## The band gaps of crystals that contain molybdenum

The table summarizes HSE06 results from VASP for the band gaps of 16 crystals that contain molybdenum. Before these calculations, all structures were relaxed with PBE. The mean atomic mass in the table requires no calculation, since it follows from the formula.

```
crystal	structure	mean atomic mass (u)	band gap (eV)
Li2TiMoO6	Pmm2	25	2.4
KMoO4	I4_1/a	33	0.0
MoO3	P6/mmm	36	0.8
HfV2MoO8	Cmmm	42	0.0
MoO2	fluorite	43	2.6
WMoO6	Amm2	47	2.7
WMoO6	P4/mmm	47	1.0
W2MoO9	P-3m1	51	1.2
Ba2VMoO6	P4/mmm	52	0.0
La2MoO6	R-3	52	3.7
MoTe2S9	Cmmm	53	0.0
NbMoN2	P-3m1	54	0.0
Ag6MoSiO8	R3	56	2.1
TiMoBi2O8	C2	57	2.8
WMo2Si6	C222	60	0.4
ZrHf2MoN4	Pmm2	75	0.0
```

The mean atomic mass of La2MoO6, 52 u, is close to that of MoTe2S9, 53 u. Their band gap values, however, are clearly apart (3.7 eV for La2MoO6 and 0.0 eV for MoTe2S9). For these crystals, the mean atomic mass and the band gap appear to vary independently of each other. Of the crystals in the table, 12 contain oxygen. Their mean band gap is 1.6 eV, against 0.1 eV for the others.